Crystals that contain indium: density and volume per atom

For 6 crystals that contain indium I ran AM05+U calculations in VASP 6.6.1. The table shows the resulting density and volume per atom. The average atomic mass is fixed by the formula, so it doesn't depend on the calculations.

```
crystal    structure  density (g/cm³)  volume per atom (Å³)  mean atomic mass (u)
Co3InN         Pm-3m             9.38                10.825                    61
InNi3N         Pm-3m             9.12                11.107                    61
GaInCu2O4      P-3m1             6.33                12.316                    47
In2O3          P-4m2             6.50                14.184                    56
Sc3InN         Pm-3m             5.06                17.297                    53
Y3InN          Pm-3m             6.08                21.612                    79
```

In general, the density goes down as the volume per atom goes up. Where the volume per atom is larger, the density tends to be lower. One case that doesn't fit is In2O3 compared with GaInCu2O4. The volume per atom of In2O3 is 14.184 Å³ and that of GaInCu2O4 is 12.316 Å³, but the density of In2O3 (6.50 g/cm³) is higher than the 6.33 g/cm³ of GaInCu2O4. I get the largest volume per atom for Y3InN, 21.612 Å³, and the smallest volume per atom for Co3InN, 10.825 Å³.